For 13 crystals that contain scandium, the density and volume per atom were computed with MACE-MPA-0 using MACE, and the results are given in the table. As a quantity determined by the formula, the mean atomic mass is not among the calculated results.

```
crystal     structure  mean atomic mass (u)  density (g/cm³)  volume per atom (Å³)
Sc6TiAlN8       Fm-3m                    29            4.365                 10.86
Sc2AlRuO6        I4/m                    31            5.040                 10.34
ScInSiGeO7         P1                    34            4.436                 12.68
Sc2C         I4_1/amd                    34            3.276                 17.22
Sc3RuC4          Immm                    35            5.129                 11.49
SrSc2ZrO6      P4/mmm                    36            4.649                 13.03
ScSbO4          P-4m2                    38            5.808                 10.99
KScSn2O6       P4/mmm                    42            5.273                 13.15
La2ScNiO6      P4/mmm                    48            6.332                 12.52
Sc2RuBiO6          R3                    50            6.408                 12.85
ScGaCdC2        P-4m2                    50            5.253                 15.88
ScCuSeO          Pmm2                    51            5.204                 16.23
ScIn3N4          P3m1                    56            5.895                 15.68
```

- Among these crystals, Sc2RuBiO6 shows the highest density (6.408 g/cm³), while Sc2C shows the lowest (3.276 g/cm³).
- Crystals with a higher density generally have a higher mean atomic mass as well.
- Against this tendency, the mean atomic mass of ScSbO4 is lower than that of ScCuSeO, 38 u as opposed to 51 u, even though ScSbO4 has the higher density of the two (5.808 g/cm³ as opposed to 5.204 g/cm³).
- Although its atoms are heavier, ScCuSeO is the less dense of the two, because they take up more room: 16.23 Å³ per atom against 10.99 Å³ for ScSbO4.
- Similarly, Sc2RuBiO6 has a higher density than ScIn3N4 (6.408 g/cm³ and 5.895 g/cm³, respectively), whereas its mean atomic mass is lower, at 50 u against 56 u for ScIn3N4.
- Between the two, ScIn3N4 has the heavier atoms yet the lower density. The reason is the space they fill: 15.68 Å³ per atom for ScIn3N4 and 12.85 Å³ for Sc2RuBiO6.
- Taken as a group, the 3 crystals that contain carbon average 4.553 g/cm³ in density. The others average 5.341 g/cm³.